Listed below are 16 films with (11-20) faces together with their band gap and electron affinity. The values come from r2SCAN+D4 calculations performed in VASP. The crystal structures used here had previously been relaxed with PBEsol.

```
crystal            crystal structure                    film  band gap (eV)  electron affinity (eV)
CaLi4MgSi2(11-20)                R3m                   9.0 Å            0.4                    3.09
B2PN(11-20)                        –   7 Å, P at the surface            0.4                    4.71
GaIn2SbAs2(11-20)               P3m1                   6.5 Å            0.5                    4.53
B10As2P3N5(11-20)                  –  7 Å, As at the surface            0.6                    4.43
AlGa4Sb5(11-20)                  R3m                   8.7 Å            0.8                    3.98
CdO(11-20)                  wurtzite                   7.3 Å            1.0                    5.12
Al2AsP(11-20)                    R3m                   9.9 Å            1.2                    4.62
GaInN2(11-20)                   P3m1                   6.7 Å            1.2                    4.44
BaAg2S2(11-20)                 P-3m1                   8.6 Å            1.5                    2.60
MgHg2SeS2(11-20)                P3m1                   8.4 Å            1.6                    4.40
Al3InN4(11-20)                  P3m1                   8.0 Å            1.8                    3.72
CdTe(11-20)                 wurtzite                   9.2 Å            2.2                    3.48
NaBiSeS(11-20)                   R3m                   4.1 Å            2.4                    2.59
LiGaO2(11-20)                   R-3m                   8.7 Å            3.2                    3.06
LiAlO2(11-20)                   R-3m                   8.4 Å            4.2                    1.92
BeO(11-20)                  wurtzite                  10.8 Å            6.9                    0.86
```

The band gaps and electron affinities broadly run against each other: where the band gap is larger, the electron affinity is mostly smaller. Al2AsP(11-20) and CaLi4MgSi2(11-20) run counter to this tendency. Al2AsP(11-20) has the larger band gap of the two, 1.2 eV against 0.4 eV, but a larger electron affinity, 4.62 eV against 3.09 eV.